**Crystals that contain oxygen: density and band gap**

Each row is one of 17 crystals that contain oxygen. The columns give density and band gap. Every value was calculated with PBEsol, using GPAW.

| crystal | structure | density (g/cm³) | band gap (eV) |
|---|---|---|---|
| OsO2 | rutile | 11.777 | 0.0 |
| ZnHgO2 | P3m1 | 8.699 | 0.0 |
| W2Te3O3 | Cmmm | 7.204 | 0.0 |
| MgZn2CdSn2O8 | C2/m | 6.243 | 0.5 |
| ZrGeO4 | P4/nbm | 6.148 | 3.5 |
| Sr2MnSnO6 | I4/m | 6.141 | 0.8 |
| SrCaScReO6 | F-43m | 6.059 | 0.0 |
| Y2HfO5 | Cmcm | 5.939 | 4.3 |
| Re2MoTeO12 | P4mm | 5.629 | 0.0 |
| YAlO3 | I4/mcm | 5.428 | 3.6 |
| SrSnO2 | R3m | 5.358 | 1.9 |
| Na2WO4 | spinel | 5.167 | 5.0 |
| YClO | P4/nmm | 4.766 | 4.9 |
| TiV3O8 | P2/m | 4.582 | 0.0 |
| Cr2MoO9 | P4/mmm | 3.884 | 0.0 |
| CaTi4O8 | R-3m | 3.589 | 0.0 |
| Na7AgO4 | R-3m | 2.274 | 1.0 |

There is no clear pattern between the band gap and the density in this data. The highest density belongs to OsO2, at 11.777 g/cm³. The lowest belongs to Na7AgO4, at 2.274 g/cm³.